## Distance to the site's neighbours and change in volume per atom across silver-doped crystals that contain oxygen

Values for distance to the site's neighbours and change in volume per atom of 10 silver-doped crystals that contain oxygen come from PBEsol calculations run in VASP 6.6.1.

```
crystal    crystal structure                      defect  mean distance to neighbours (Å)  change in volume (%)
GeO2                P4_2/mnm  Ag-doped, cell of 24 atoms                             2.02                   3.0
MgNi4O8                 R-3m  Ag-doped, cell of 26 atoms                             2.13                   4.5
Ba6Ni5O15                R32  Ag-doped, cell of 26 atoms                             2.14                   3.6
ZnSnO3                   R3c  Ag-doped, cell of 40 atoms                             2.18                   1.3
MgMoO4                  P2/c  Ag-doped, cell of 24 atoms                             2.20                   2.8
Al2CdSO3                R-3m  Ag-doped, cell of 28 atoms                             2.22                  -0.6
NaBiO3                   R-3  Ag-doped, cell of 30 atoms                             2.41                  -0.1
MnN2O6                  Pa-3  Ag-doped, cell of 36 atoms                             2.41                   1.4
Na2SO4                  Fddd  Ag-doped, cell of 28 atoms                             2.48                   0.7
TiSnO3                  P4mm  Ag-doped, cell of 30 atoms                             2.54                  -2.2
```

- Ag-doped MgNi4O8 tops the table in change in volume per atom with 4.5 %, while Ag-doped TiSnO3 sits at the bottom with -2.2 %.
- A larger change in volume per atom usually goes with a smaller distance to the site's neighbours.
- Compare Ag-doped Na2SO4 and Ag-doped Al2CdSO3: the change in volume per atom of Ag-doped Na2SO4 is larger (0.7 % against -0.6 %), while its distance to the site's neighbours is larger (2.48 Å against 2.22 Å).